Surface energy, mean nearest-neighbour distance, ionisation energy and band gap of films with (11-20) faces that contain phosphorus

Calculations with PBEsol, run in GPAW 26.7.0, provide the surface energy, mean nearest-neighbour distance, ionisation energy and band gap of the 9 films with (11-20) faces that contain phosphorus in the table below.

```
crystal,crystal structure,film,surface energy (J/m²),mean nearest-neighbour distance (Å),ionisation energy (eV),band gap (eV)
K4ZnAsP(11-20),R3m,8.5 Å,0.33,2.774,2.87,0.327
InBAsP(11-20),P3m1,3.7 Å,0.35,2.065,5.39,1.010
In2SbP(11-20),R3m,8.8 Å,0.45,2.600,4.87,0.918
AlBP2(11-20),P3m1,13.9 Å,0.54,2.057,4.56,0.376
InP(11-20),wurtzite,8.3 Å,0.62,2.509,5.40,1.521
NaLi5P2(11-20),P3m1,6.5 Å,0.69,2.502,3.43,0.938
GaP(11-20),wurtzite,7.8 Å,0.76,2.340,5.59,1.685
Al3As2P(11-20),P3m1,7.9 Å,0.84,2.391,5.51,1.109
Al3AsP2(11-20),P3m1,9.8 Å,0.91,2.362,5.57,0.808
```

As a rule, the band gap is larger where the ionisation energy is higher. Al3AsP2(11-20) runs against this tendency: its ionisation energy is higher than that of InBAsP(11-20) (5.57 eV against 5.39 eV), yet its band gap is smaller (0.808 eV against 1.010 eV). GaP(11-20) and Al3AsP2(11-20) have nearly the same ionisation energy (5.59 eV and 5.57 eV) but clearly different band gaps (1.685 eV and 0.808 eV). The band gap ranges from 0.327 eV for K4ZnAsP(11-20) to 1.685 eV for GaP(11-20).